Values of maximum zone-centre phonon frequency without LO shift, elastic constant C13 and elastic constant C12 are given for 9 crystals of space group R-3m. They were obtained from PET-OMat-S calculations run in UPET 0.3.1.

```
crystal     max. phonon at Γ, no LO shift (cm⁻¹)  C13 (GPa)  C12 (GPa)
TaNb3C4                                    637.8     208.16      173.8
TlBiTe2                                    108.2      20.83       14.1
CrFeCo4Ge2                                 265.8     100.27      128.9
InCo3PbS2                                  397.6      44.55       46.6
Ta2Mo3                                     236.6     183.02      168.5
Ru6GeSn                                    287.1     126.54      214.3
Ge3SnTe4                                   157.7      31.59       16.8
CdFe2Co4Si                                 372.7     117.72      126.9
Zr4HfC2N3                                  582.5     139.72      130.5
```

The elastic constant C13 ranges from 20.83 GPa for TlBiTe2 to 208.16 GPa for TaNb3C4. A higher elastic constant C12 mostly goes with a higher elastic constant C13 in these crystals. Counter to this, Ru6GeSn combines a higher elastic constant C12 than Ta2Mo3 (214.3 GPa against 168.5 GPa) with a lower elastic constant C13 (126.54 GPa against 183.02 GPa).